This table gathers calculated densities of states near the Fermi level for 17 crystals of two elements. The calculations were done in FLEUR MaX-R8.1 with LDA (VWN). All structures used here had first been relaxed with r2SCAN. We list the mean atomic mass for reference. It is worked out from the formula, not from the calculations.

```
crystal     structure  mean atomic mass (u)  DOS within 0.2 eV of the Fermi level (states/eV per atom)
ZrO             P-62m                 53.61                                                       0.06
V7Cu           I4/mmm                 52.52                                                       1.22
Hf5Ta           P-62m                178.90                                                       1.22
V7Fe           I4/mmm                 51.55                                                       1.12
Ag2O        CdI2 type                 77.25                                                       0.61
TaNi3            Pmmn                 89.26                                                       0.62
AlNi        CsCl type                 42.84                                                       0.41
V3Co            Pm-3n                 52.94                                                       0.82
TiH2           rutile                 16.63                                                       0.35
Mg3Bi      Cu3Au type                 70.47                                                       0.38
NbNi3            Pmmn                 67.25                                                       0.65
TaPt3            Pmmn                191.55                                                       0.56
Mg2Sn    antifluorite                 55.77                                                       0.09
Ga3Rh      Cu3Au type                 78.02                                                       0.55
ZrSi             Pnma                 59.65                                                       0.27
TiW3             Ama2                149.85                                                       0.90
V3Ir            Pm-3n                 86.26                                                       0.69
```

Compare ZrO and V3Co. Their mean atomic masses are close, at 53.61 u and 52.94 u, while the density of states near the Fermi level is 0.06 states/eV per atom for ZrO and 0.82 states/eV per atom for V3Co. The density of states near the Fermi level does not follow the mean atomic mass in any obvious direction for this set.